### Computed band gap, density and mean nearest-neighbour distance of crystals of space group Fm-3m

The following band gap, density and mean nearest-neighbour distance of 9 crystals of space group Fm-3m were calculated with VASP at the r2SCAN level.

| crystal | band gap (eV) | density (g/cm³) | mean nearest-neighbour distance (Å) |
|---|---|---|---|
| SrPb2TeO6 | 2.65 | 7.90 | 2.1704 |
| Rb3ScCl6 | 4.63 | 2.52 | 2.8272 |
| PbF3 | 2.29 | 4.82 | 2.1271 |
| Na2NiF6 | 2.21 | 3.50 | 1.9655 |
| Rb2WCl6 | 0.00 | 3.82 | 2.6290 |
| MgPb2TeO6 | 3.31 | 8.67 | 2.1145 |
| RbK2SbCl6 | 3.65 | 2.25 | 2.9537 |
| CaPb2TeO6 | 3.06 | 7.98 | 2.1437 |
| Na3YCl6 | 4.67 | 2.13 | 2.8273 |

- The density of MgPb2TeO6, 8.67 g/cm³, is the highest density listed, while that of Na3YCl6, 2.13 g/cm³, is the lowest density.
- A larger mean nearest-neighbour distance generally goes with a lower density across these crystals.
- Compare SrPb2TeO6 with Na2NiF6: the mean nearest-neighbour distance is 2.1704 Å against 1.9655 Å, while the density is 7.90 g/cm³ against 3.50 g/cm³, so the density of SrPb2TeO6 is higher despite its larger mean nearest-neighbour distance.
- PbF3 and CaPb2TeO6 nearly match in mean nearest-neighbour distance, at 2.1271 Å and 2.1437 Å, while their densities of 4.82 g/cm³ and 7.98 g/cm³ are well apart.
- For the 3 crystals that contain tellurium, the mean density comes to 8.18 g/cm³, while the other crystals give 3.17 g/cm³.
- Going down the group in MgPb2TeO6 8.67 g/cm³, CaPb2TeO6 7.98 g/cm³, SrPb2TeO6 7.90 g/cm³, the density drops at every step.

Whether all of these crystals can be made is beyond what such calculations show. A few exist only as computed structures.